For 8 crystals that contain yttrium we compute the mean nearest-neighbour distance and density of states near the Fermi level with LDA, using GPAW 26.7.0, and collect the results in the table below.

| crystal | structure | mean nearest-neighbour distance (Å) | DOS within 0.2 eV of the Fermi level (states/eV per atom) |
|---|---|---|---|
| YTiGa | P4/nmm | 2.787 | 1.25 |
| YCu | CsCl type | 2.925 | 0.58 |
| YIr2 | cubic Laves | 2.779 | 0.57 |
| YAu3 | Cu3Au type | 3.002 | 0.53 |
| YPt2 | cubic Laves | 2.816 | 0.53 |
| YNi2 | cubic Laves | 2.610 | 0.48 |
| Y3PbC | Pm-3m | 2.602 | 0.43 |
| YCu2Ge2 | I4/mmm | 2.513 | 0.22 |

YAu3 shows the largest mean nearest-neighbour distance in the table (3.002 Å), while YCu2Ge2 shows the smallest (2.513 Å). A higher density of states near the Fermi level tends to go with a larger mean nearest-neighbour distance in this table. Compare YTiGa with YAu3. The density of states near the Fermi level of YTiGa is higher (1.25 states/eV per atom against 0.53 states/eV per atom), while its mean nearest-neighbour distance is smaller (2.787 Å against 3.002 Å).